# Electron affinity, band gap and ionisation energy of films with (11-20) faces

For 6 films with (11-20) faces, the electron affinity, band gap and ionisation energy were calculated with WC. The calculations were run in PySCF, and the results are collected in the table below. Each crystal structure had first been relaxed using r2SCAN.

```
crystal,crystal structure,film,electron affinity (eV),band gap (eV),ionisation energy (eV)
AlTlAsP(11-20),P3m1,12.3 Å,4.237,0.5,4.7
Al2SbAs(11-20),R3m,8.4 Å,4.095,0.9,5.0
CdHgTeSe(11-20),P3m1,9.1 Å,4.285,1.1,5.4
AlBSb2(11-20),R3m,4.0 Å,4.066,1.1,5.2
Cd2TeS(11-20),R3m,8.7 Å,4.064,1.4,5.5
Al2InAs3(11-20),P3m1,4.1 Å,3.562,1.9,5.4
```

Where the electron affinity is larger, the band gap is mostly smaller. The tendency does not hold for CdHgTeSe(11-20) and Al2SbAs(11-20): CdHgTeSe(11-20) has the larger electron affinity, 4.285 eV against 4.095 eV, but a larger band gap, 1.1 eV against 0.9 eV.